## Calculated volume per atom, density and formation energy of crystals that contain germanium

Listed below are 6 crystals that contain germanium together with their volume per atom, density and formation energy. These values were obtained from LDA calculations in CP2K. The values of mean atomic mass were taken from the formulas and are not outputs of the calculations.

| crystal | volume per atom (Å³) | density (g/cm³) | formation energy (eV/atom) | mean atomic mass (u) |
|---|---|---|---|---|
| Al2GeC (P6_3/mmc) | 12.669 | 4.5 | −0.02 | 34.65 |
| Si4GeSnC2 (I-4) | 15.332 | 4.4 | 0.24 | 40.96 |
| Si7GeSn2 (Imm2) | 22.114 | 3.8 | 0.10 | 50.66 |
| Si2Ge3Sn3 (Fmm2) | 25.103 | 5.2 | 0.08 | 78.77 |
| GeTe (Pnma) | 25.503 | 6.5 | −0.06 | 100.11 |
| ScInGe2Te5 (P3m1) | 27.586 | 6.3 | −0.44 | 104.78 |

The formation energy ranges from −0.44 eV/atom for ScInGe2Te5 to 0.24 eV/atom for Si4GeSnC2. A tendency is apparent: where the density is higher, the formation energy is usually lower.

One exception is Si4GeSnC2, compared with Si7GeSn2. Although the density of Si4GeSnC2 is higher (4.4 g/cm³ against 3.8 g/cm³), its formation energy (0.24 eV/atom) is higher than that of Si7GeSn2 (0.10 eV/atom). Separating the 3 crystals that contain silicon from the rest gives mean formation energies of 0.14 eV/atom and −0.17 eV/atom, respectively.